## Calculated distance to the site's neighbours, change in volume per atom and density of states near the Fermi level of point defects in crystals that contain carbon

Listed below are 10 point defects in crystals that contain carbon. For each, the distance to the site's neighbours, change in volume per atom and density of states near the Fermi level were calculated with r2SCAN+D3(BJ), using the unnamed code.

```
crystal    crystal structure                      defect  mean distance to neighbours (Å)  change in volume (%)  DOS within 0.4 eV of the Fermi level (states/eV per atom)
HfTaNbC3                I4mm  Mo-doped, cell of 30 atoms                            2.264                 -0.43                                                      0.291
Hf2TiC3               I4/mmm   N-doped, cell of 30 atoms                            2.275                 -0.43                                                      0.141
Nb2GaC              P6_3/mmc  Al-doped, cell of 32 atoms                            2.969                  0.06                                                      0.372
GaMo2C              P6_3/mmc  Ge-doped, cell of 32 atoms                            2.869                  0.18                                                      0.535
Ta4SiC3             P6_3/mmc                    16.7% As                            2.633                  0.21                                                      0.325
Si2GeC                Pmn2_1                     12.5% B                            2.029                  1.65                                                      0.079
ThB2C                   R-3m   O-doped, cell of 24 atoms                            1.468                  1.83                                                      0.262
Re2C                P6_3/mmc   S-doped, cell of 24 atoms                            2.257                  2.70                                                      0.259
Hf2Ti3CN4               R-3m                       25% B                            2.281                  3.73                                                      0.340
Sc2C               CdI2 type                    11.1% Ge                            2.548                  4.37                                                      0.753
```

Among these crystals, the distance to the site's neighbours is largest for Al-doped Nb2GaC (2.969 Å). It is smallest for O-doped ThB2C (1.468 Å). The distance to the site's neighbours and the density of states near the Fermi level tend to rise together. Where the distance to the site's neighbours is larger, the density of states near the Fermi level is mostly higher too. Against the trend, the density of states near the Fermi level of N-doped Hf2TiC3 is lower than that of O-doped ThB2C, at 0.141 states/eV per atom against 0.262 states/eV per atom. This holds although the distance to the site's neighbours of N-doped Hf2TiC3 is larger, at 2.275 Å against 1.468 Å.